Below are the volume per atom, band gap and density for 15 crystals of space group P-42_1m, calculated with PBEsol as implemented in VASP 6.6.1. One thing to bear in mind is that PBEsol usually gives band gaps that are smaller than measured.

| crystal | volume per atom (Å³) | band gap (eV) | density (g/cm³) |
|---|---|---|---|
| ZrSiO4 | 10.17 | 2.66 | 4.990 |
| TiRuO4 | 10.33 | 0.00 | 5.703 |
| IrRuO4 | 10.44 | 0.00 | 9.468 |
| NbAlO4 | 10.55 | 2.73 | 4.824 |
| TiWO4 | 10.83 | 0.00 | 7.560 |
| VInO4 | 11.29 | 0.83 | 5.630 |
| TaMoO4 | 11.30 | 0.00 | 8.346 |
| NbWO4 | 11.41 | 0.00 | 8.267 |
| La2Si3N4O3 | 12.82 | 2.84 | 5.030 |
| Cr3SiP | 13.12 | 0.00 | 5.443 |
| Sr2MgSi2O7 | 13.78 | 4.51 | 3.693 |
| Sr2MgPb2O7 | 17.26 | 1.33 | 5.821 |
| YAgTe2 | 28.17 | 0.84 | 6.660 |
| NaSn5 | 28.97 | 0.00 | 5.890 |
| BaTe2S | 31.43 | 0.00 | 5.608 |

There is a general tendency for the band gap to be smaller where the density is higher, with some exceptions. The trend breaks for YAgTe2 relative to Cr3SiP, where a higher density (6.660 g/cm³ rather than 5.443 g/cm³) comes with a band gap that is larger, namely 0.84 eV rather than 0.00 eV. The 4 crystals that contain silicon have a mean density of 4.789 g/cm³, against 6.707 g/cm³ for the rest.